### Crystals of space group Pmmm that contain platinum: formation energy, lattice parameter a and density

For 9 crystals of space group Pmmm that contain platinum, the table gives the formation energy, lattice parameter a and density as calculated with SevenNet-l3i5 in SevenNet. The mean atomic mass is fixed by the formula and needs no calculation. Whether each of these crystals can actually be made lies outside what these calculations show, and some exist only on paper.

| crystal | formation energy (eV/atom) | a (Å) | density (g/cm³) | mean atomic mass (u) |
|---|---|---|---|---|
| Al8Co6CuPt | -0.645 | 2.86 | 7.0 | 52 |
| Fe3Ni8Pt | -0.104 | 3.61 | 10.0 | 69 |
| AlCuAgPt | -0.400 | 3.61 | 11.1 | 98 |
| Ni7PdPtRu3 | 0.115 | 3.72 | 11.2 | 85 |
| Zn4Cu2AuPt | -0.248 | 3.57 | 11.3 | 98 |
| Pd2Pt2SiGe | -0.585 | 4.01 | 11.9 | 117 |
| CoNiCuPt | -0.069 | 3.71 | 12.6 | 94 |
| FeCoNi4Pt2 | -0.076 | 3.71 | 12.7 | 92 |
| NiPtW2 | -0.094 | 2.73 | 17.6 | 155 |

- The mean atomic mass and the density follow a common tendency, with a higher mean atomic mass generally going with a higher density.
- Compared with FeCoNi4Pt2, AlCuAgPt has a higher mean atomic mass (98 u against 92 u) but a lower density (11.1 g/cm³ against 12.7 g/cm³), contrary to the trend.
- AlCuAgPt is less dense than FeCoNi4Pt2 despite its heavier atoms. The reason lies in the volume per atom, 14.76 Å³ for AlCuAgPt against 12.11 Å³ for FeCoNi4Pt2, which more than offsets the extra mass because density equals mean atomic mass over volume per atom.
- Of all crystals listed, NiPtW2 shows the highest density, at 17.6 g/cm³, while Al8Co6CuPt shows the lowest, at 7.0 g/cm³.